### Densities of states near the Fermi level computed for crystals of space group P3m1

For 19 crystals of space group P3m1, densities of states near the Fermi level were calculated with LDA using Quantum ESPRESSO and are tabulated below. The crystal structures had been relaxed with PBEsol before these calculations. The mean atomic mass is not calculated but follows from the formula.

| crystal | DOS within 0.2 eV of the Fermi level (states/eV per atom) | mean atomic mass (u) |
|---|---|---|
| GeSn5 | 0.11 | 111.0 |
| FeCoPt | 1.22 | 103.3 |
| Sn2SeS | 0.12 | 87.1 |
| GaInSbN | 0.21 | 80.1 |
| In3AsN2 | 0.16 | 74.6 |
| FeCoPd | 1.23 | 73.7 |
| TaGaN2 | 0.43 | 69.7 |
| CoNi2Ru | 1.34 | 69.3 |
| Al3NiPt | 0.21 | 66.9 |
| Ge7C | 0.10 | 65.1 |
| SnGeSiC | 0.06 | 57.9 |
| FeCoNi | 1.28 | 57.8 |
| CdCuO2 | 0.66 | 52.0 |
| TiNbMo2N4 | 0.44 | 48.6 |
| ZrTiMo2N4 | 0.52 | 48.4 |
| Al6CoCu2Ag | 0.20 | 45.6 |
| TiVMo2N4 | 0.52 | 43.3 |
| Si2GeC | 0.19 | 35.2 |
| MgCuO2 | 0.70 | 30.0 |

CoNi2Ru has the highest density of states near the Fermi level (1.34 states/eV per atom), SnGeSiC the lowest density of states near the Fermi level (0.06 states/eV per atom). These entries show no clear dependence of the mean atomic mass on the density of states near the Fermi level. The series FeCoNi 1.28 states/eV per atom, FeCoPd 1.23 states/eV per atom, FeCoPt 1.22 states/eV per atom changes one element down a group, and the density of states near the Fermi level drops with each step. For the 3 crystals that contain iron, the density of states near the Fermi level averages 1.24 states/eV per atom. The remaining crystals average 0.37 states/eV per atom.